## Outward shift of the neighbours and maximum shift of a host atom of nitrogen vacancies in crystals that contain nitrogen

PBEsol calculations in Quantum ESPRESSO give the outward shift of the neighbours and maximum shift of a host atom of the 13 nitrogen vacancies in crystals that contain nitrogen listed here.

| crystal | crystal structure | defect | mean outward shift of neighbours (Å) | max. shift of a host atom (Å) |
|---|---|---|---|---|
| Y3ScIn2N6 | Pmmm | N vacancy (next to 4 In and 2 Y), cell of 23 atoms | 0.033 | 0.121 |
| YSc5N6 | P2/m | N vacancy (site 4 of 4), cell of 23 atoms | 0.074 | 0.081 |
| WMoN2 | P3m1 | N vacancy (site 3 of 4), cell of 31 atoms | -0.009 | 0.063 |
| Al2GaIn3N6 | P3m1 | N vacancy (site 2 of 6), cell of 35 atoms | 0.034 | 0.053 |
| Zr2Hf2C3N | R-3m | N vacancy, cell of 31 atoms | 0.051 | 0.052 |
| YSc4N5 | C2/m | N vacancy (next to 5 Sc and 1 Y), cell of 29 atoms | 0.085 | 0.103 |
| Zr2CN | P4/mmm | N vacancy, cell of 31 atoms | 0.092 | 0.097 |
| Si2GeN4 | Pm | N vacancy (site 1 of 8), cell of 27 atoms | -0.109 | 0.433 |
| YScN2 | P3m1 | N vacancy (site 1 of 6), cell of 35 atoms | 0.112 | 0.143 |
| Y2Sc3AlN6 | Cm | N vacancy (next to 1 Al), cell of 35 atoms | 0.077 | 0.097 |
| ScN | rock salt | N vacancy, cell of 31 atoms | 0.073 | 0.073 |
| WN | WC type | N vacancy, cell of 35 atoms | -0.028 | 0.060 |
| Nb2CN | P-3m1 | N vacancy, +2% biaxial strain in the (0001) plane, cell of 35 atoms | 0.028 | 0.105 |

In this table, maximum shift of a host atom and outward shift of the neighbours show no clear relation. Of all entries, the N vacancy in YScN2 has the largest outward shift of the neighbours (0.112 Å) and the N vacancy in Si2GeN4 the smallest (-0.109 Å).